Below, the band gap and formation energy are listed for 12 crystals that contain gallium. These values were obtained from calculations with PBE in Quantum ESPRESSO 7.5.

| crystal | band gap (eV) | formation energy (eV/atom) |
|---|---|---|
| Ga6AsP5 (C2) | 1.316 | -0.4136 |
| Sc4GaIn2N7 (Imm2) | 1.129 | -0.9551 |
| BaAlGaTe4 (I222) | 0.899 | -0.8411 |
| Al2GaIn2N5 (R3m) | 0.765 | -0.5057 |
| AlGa2In3AsP5 (P1) | 0.694 | -0.3356 |
| Ga6AsP5 (Cm) | 0.675 | -0.2782 |
| Ga4B3P7 (Cm) | 0.645 | -0.2544 |
| LiGaIr4O8 (F-43m) | 0.255 | -0.7428 |
| Ga6SbAs4P (R3) | 0.152 | -0.3024 |
| YGa3N4 (P-6m2) | 0.000 | -0.4027 |
| Ga4Sb3As (P3m1) | 0.000 | -0.1755 |
| AlGa2Fe9 (I4/mmm) | 0.000 | -0.1201 |

A mean band gap of 0.863 eV is found for the 3 crystals that contain indium, compared with 0.438 eV for the rest. Where the band gap is larger, the formation energy is mostly lower. An exception is seen with Ga4B3P7 and YGa3N4: Ga4B3P7 has the larger band gap (0.645 eV against 0.000 eV), yet its formation energy (-0.2544 eV/atom) is higher than that of YGa3N4 (-0.4027 eV/atom). With PBE, band gaps are usually found to be smaller than the measured values. Whether all of these crystals can actually be made is not shown by such calculations, and some exist only on paper.